The table below lists the minimum direct gaps of 14 crystals of space group P6_3/mmc, as calculated with WC in FLEUR MaX-R8.1. Structural relaxation was carried out earlier with PBEsol, and the relaxed structures served as input for these calculations. While the other values are calculated, the mean atomic mass is simply obtained from the chemical formula.

```
crystal  mean atomic mass (u)  minimum direct gap (eV)
AlN                      20.5                    3.356
MgO                      20.2                    3.273
SrO                      51.8                    2.617
AlCuO2                   30.6                    2.511
CsInO2                   69.9                    2.101
Li3Sb                    35.6                    1.826
LiNbO2                   33.0                    1.670
KNbO2                    41.0                    1.510
AlInS3                   47.6                    1.157
ScN                      29.5                    1.060
LiS                      19.5                    1.015
Si                       28.1                    0.975
NaLiS2                   23.5                    0.853
Na3P                     25.0                    0.449
```

The largest minimum direct gap in this set belongs to AlN (3.356 eV), and the smallest minimum direct gap belongs to Na3P (0.449 eV). Within this set of crystals, the minimum direct gap does not depend on the mean atomic mass in any evident manner. For the 6 entries that contain oxygen, the minimum direct gap averages 2.280 eV, compared with 1.336 eV for all other entries.